We ran PET-MAD-S 1.6 calculations in UPET for 20 crystals of space group I4/mmm, and the table gives their formation energy, minimum optical phonon frequency and shear modulus.

| crystal | formation energy (eV/atom) | min. optical phonon at Γ (cm⁻¹) | shear modulus (GPa) |
|---|---|---|---|
| Tl2BC2 | 1.1181 | 44.01 | 27 |
| GaPb4 | 0.0652 | 21.30 | 6 |
| TiAl4Cu | 0.0194 | 41.63 | 37 |
| Ag3Pt | -0.0003 | 106.12 | 34 |
| TaNb7 | -0.0029 | 85.86 | 13 |
| Al4CuW | -0.1130 | 62.80 | 54 |
| NbGe2 | -0.2169 | 147.31 | 133 |
| TaAs2 | -0.2205 | 143.64 | 93 |
| NbV2Mo2C5 | -0.3053 | -127.90 | 138 |
| Pb3Te2S | -0.5365 | -97.11 | 20 |
| Hf2NbMo2C5 | -0.5431 | -61.86 | 135 |
| LaYSi | -0.6358 | 60.51 | 28 |
| Ti4CN2 | -1.5583 | 233.87 | 139 |
| Ti2NbN3 | -1.7032 | -35.78 | 121 |
| Hf4TaN5 | -1.7295 | 50.66 | 110 |
| Sr2HfSe4 | -1.8796 | -30.91 | 26 |
| Zr2HfTi2N5 | -1.9277 | 81.43 | 137 |
| K2Na3Br5 | -1.9533 | 30.59 | 11 |
| Cd2PbF6 | -2.5204 | 59.59 | 28 |
| Na2MgF4 | -3.3183 | -50.73 | 35 |

Ti4CN2 tops the table in minimum optical phonon frequency with 233.87 cm⁻¹, while NbV2Mo2C5 comes last with -127.90 cm⁻¹. For these crystals, the formation energy and the minimum optical phonon frequency show no evident connection. In the table above, a negative phonon frequency stands for an imaginary one, which means the structure is not stable in this form. Calculations like these leave open whether every crystal can be made, and a few of them exist only on paper.